## The minimum direct gaps of crystals of two elements

Below are calculated values for 7 crystals of two elements. The table gives the minimum direct gaps, computed with PBE0@PBE in GPAW. All structures come from an earlier relaxation with r2SCAN. Unlike the other columns, the mean atomic mass was not calculated. It is taken from the formula.

| crystal | structure | mean atomic mass (u) | minimum direct gap (eV) |
|---|---|---|---|
| Si7Sn | P-4m2 | 39.41 | 1.447 |
| SiGe2 | I-4m2 | 57.78 | 1.588 |
| HgTe | P3_221 | 164.09 | 1.884 |
| Li3Sb | Fm-3m | 35.65 | 3.662 |
| HfO2 | fluorite | 70.16 | 6.357 |
| SiO2 | P6_222 | 20.03 | 8.488 |
| Si7Sn | Cm | 39.41 | 1.575 |

The minimum direct gap ranges from 1.447 eV for Si7Sn (P-4m2) to 8.488 eV for SiO2. The mean atomic mass does not follow the minimum direct gap in any clear way here.